Calculated with HSEsol in VASP, the minimum direct gap and electron affinity of 11 films that contain zinc are collected in the table below. All calculations start from structures previously relaxed with PBEsol.

```
crystal,crystal structure,film,minimum direct gap (eV),electron affinity (eV)
ZnSe(110),zinc blende,17.9 Å,2.63,3.727
ZnSnSb2(110),I-42d,8.9 Å,1.06,4.402
ZnCdHgTe3(11-20),P3m1,4.5 Å,2.54,3.215
ZnHgS2(11-20),P3m1,5.9 Å,2.78,3.865
ZnO(001),rock salt,8.5 Å,3.77,3.848
MgZn2S3(11-20),R3m,7.7 Å,3.98,3.017
BaZnSO(100),Cmcm,5.9 Å,3.22,2.180
Zn2TeSe(11-20),P3m1,4.1 Å,3.63,2.785
NaZnP(100),P4/nmm,8.0 Å,1.38,2.675
MgZnTe2(11-20),R3m,6.6 Å,2.75,3.466
ZnHg2Te2Se(100),Imm2,4.4 Å,2.01,3.605
```

Between the electron affinity and the minimum direct gap, no clear relation can be seen in these results. Of all entries, ZnSnSb2(110) shows the largest electron affinity and BaZnSO(100) the smallest, with 4.402 eV and 2.180 eV respectively.